**A table of maximum shift of a host atom and defect formation energy for point defects in crystals that contain tin**

The table below lists the maximum shift of a host atom and defect formation energy of 13 point defects in crystals that contain tin, all calculated with SevenNet-l3i5+D3(BJ) in SevenNet.

```
crystal    crystal structure                                                                      defect  max. shift of a host atom (Å)  defect formation energy (eV)
TiSn2Se5S               P3m1                            S-on-Se antisite (site 4 of 5), cell of 36 atoms                            0.1                          -0.3
Sn3SeS5                 P3m1                                   S vacancy (site 1 of 5), cell of 35 atoms                            0.5                           1.7
TiSnSeS3                P3m1                                   S vacancy (site 2 of 6), cell of 35 atoms                            0.8                           1.6
SnS2               CdI2 type  S interstitial, +1.6% biaxial strain in the (0001) plane, cell of 28 atoms                            1.5                           2.0
ZrHfSn2S8               P3m1                                            H interstitial, cell of 37 atoms                            0.2                           0.3
Si3SnC4                 P3m1                           Sn-on-Si antisite (site 1 of 3), cell of 32 atoms                            0.2                           2.5
MgSn2Br6               P-31m                                                Br vacancy, cell of 26 atoms                            0.3                           2.2
HfSnS4                 P-3m1                                         Sn-on-Hf antisite, cell of 24 atoms                            0.0                           3.7
SnSeS                   P3m1                                 Sn vacancy (next to 6 Se), cell of 23 atoms                            1.6                           2.7
Si4SnC5                  I-4                                                Si vacancy, cell of 29 atoms                            0.3                           7.2
Si2GeSnO8               Immm                   O vacancy (next to 1 Ge, 1 Si and 1 Sn), cell of 35 atoms                            0.4                           3.7
GeSnO4                  Cmmm                                                Ge vacancy, cell of 23 atoms                            0.3                          11.6
Si3Sn3N8                  C2                                   N vacancy (site 1 of 4), cell of 27 atoms                            0.3                           1.4
```

The defect formation energy and the maximum shift of a host atom do not seem to be connected in any clear way here. For the 7 crystals in the table that contain sulfur, the mean defect formation energy comes to 1.7 eV. For all the others it is 4.8 eV.

All defects here are neutral. Their energies are given for atoms exchanged with the pure elements.